Here we look at 12 films with (10-10) faces that contain carbon. The table shows their density of states near the Fermi level and work function. We calculated these values with LDA, using SIESTA. Keep in mind how the structures were prepared. They were relaxed earlier with PBE.

```
crystal          crystal structure                    film  DOS within 0.2 eV of the Fermi level (states/eV per atom)  work function (eV)
Ta4W2C3(10-10)                   –   8 Å, W at the surface                                                       0.66                 3.8
RbC8(10-10)                 P6/mmm                   4.3 Å                                                       0.20                 4.6
Ta4Nb2C3(10-10)                  –  8 Å, Nb at the surface                                                       0.76                 3.0
Ta2C(10-10)                      –  8 Å, Ta at the surface                                                       0.84                 3.3
TiVC2(10-10)                  R-3m                   3.5 Å                                                       0.42                 4.0
ZrHfC2(10-10)                 R-3m                   5.7 Å                                                       0.64                 3.9
Nb2C(10-10)                      –  8 Å, Nb at the surface                                                       0.85                 3.2
TiNbC2(10-10)                 R-3m                   3.6 Å                                                       0.39                 3.7
TiNb2CN2(10-10)              P-3m1                  10.7 Å                                                       0.42                 4.0
Nb4W2C3(10-10)                   –   8 Å, W at the surface                                                       0.76                 4.0
NbC(10-10)                P6_3/mmc                   6.4 Å                                                       0.61                 4.0
Ta2Nb4C3(10-10)                  –  8 Å, Ta at the surface                                                       0.93                 3.5
```

Which crystal has the largest work function? The answer is RbC8(10-10), with 4.6 eV. The smallest work function is found for Ta4Nb2C3(10-10), with 3.0 eV. Now compare the work function with the density of states near the Fermi level. Crystals with a larger work function mostly have a lower density of states near the Fermi level. This is a tendency, not a strict rule. The trend has exceptions, and Nb4W2C3(10-10) and TiNbC2(10-10) are one example. Nb4W2C3(10-10) has a larger work function than TiNbC2(10-10) (4.0 eV versus 3.7 eV). Still, the density of states near the Fermi level of Nb4W2C3(10-10) is higher (0.76 states/eV per atom versus 0.39 states/eV per atom). Likewise, Ta2Nb4C3(10-10) and Ta4Nb2C3(10-10) do not fit the tendency. The work function of Ta2Nb4C3(10-10), 3.5 eV, is larger than the 3.0 eV of Ta4Nb2C3(10-10). Even so, Ta2Nb4C3(10-10) has the higher density of states near the Fermi level. Its value is 0.93 states/eV per atom, while Ta4Nb2C3(10-10) has 0.76 states/eV per atom.